## Crystals that contain arsenic and their minimum optical phonon frequency, mean nearest-neighbour distance and maximum zone-centre phonon frequency without LO shift

We calculated the minimum optical phonon frequency, mean nearest-neighbour distance and maximum zone-centre phonon frequency without LO shift of 9 crystals that contain arsenic with PBEsol+D3(BJ), using SIESTA, and the results are listed below.

```
crystal	structure	min. optical phonon at Γ (cm⁻¹)	mean nearest-neighbour distance (Å)	max. phonon at Γ, no LO shift (cm⁻¹)
ZnHgAsI	P3m1	10	2.5834	256.63
Ga3AsPN	Imm2	68	2.2037	465.19
Ga3Sb2As	I-4m2	47	2.5546	250.99
GaInSbAs	Pmm2	40	2.5726	235.34
Al5As2P3	I-4m2	77	2.3900	466.46
In3Sb2As	I-4m2	34	2.7275	206.56
Al3Sb2As	I-4m2	57	2.5661	364.03
Al3As2P	Imm2	89	2.3923	438.19
CaMgZn4As4	P2/m	58	2.5545	257.15
```

In3Sb2As comes out on top in mean nearest-neighbour distance, at 2.7275 Å, while Ga3AsPN sits at the bottom with 2.2037 Å. If you compare pairs of crystals, the one with the higher minimum optical phonon frequency mostly has the smaller mean nearest-neighbour distance. The tendency does not hold for Al3As2P and Ga3AsPN. The minimum optical phonon frequency of Al3As2P is 89 cm⁻¹ and that of Ga3AsPN is 68 cm⁻¹, but the mean nearest-neighbour distance of Al3As2P (2.3923 Å) is larger than that of Ga3AsPN (2.2037 Å).